Table of maximum atomic spin moments for crystals of space group P4/mmm

This entry holds the maximum atomic spin moments of 13 crystals of space group P4/mmm, as calculated with PBE in CP2K. Before these calculations, all structures were relaxed with PBEsol. The mean atomic masses were worked out from the formulas alone.

| crystal | max. spin moment of an atom (μB) | mean atomic mass (u) |
|---|---|---|
| La2ScVO6 | 1.897 | 47.0 |
| MnZn3 | 3.378 | 62.8 |
| LiMg14MnO16 | 3.925 | 20.6 |
| Ba3Fe2TeO5 | 3.695 | 66.5 |
| Fe5CoCuPt | 2.747 | 74.6 |
| Sr2TiMnO6 | 2.659 | 37.4 |
| Ba3Fe2SeO5 | 3.619 | 62.1 |
| BaRu3Pb2O9 | 0.000 | 66.6 |
| Ba3Fe2SO5 | 3.605 | 57.8 |
| Ba2NbFeO6 | 3.839 | 51.9 |
| MnGeTe2 | 4.406 | 95.7 |
| La2NiSnO6 | 1.383 | 55.1 |
| SrCoCO2 | 0.000 | 38.1 |

Down the group the maximum atomic spin moment increases step by step: Ba3Fe2SO5 3.605 μB, Ba3Fe2SeO5 3.619 μB, Ba3Fe2TeO5 3.695 μB. Sorting by mean atomic mass does not bring the maximum atomic spin moments into any recognisable order. Ba3Fe2TeO5 and BaRu3Pb2O9 are almost equal in mean atomic mass, at 66.5 u and 66.6 u, but clearly apart in maximum atomic spin moment, at 3.695 μB and 0.000 μB.

These results say nothing about whether every one of these crystals can actually be made, and some are known only from calculations.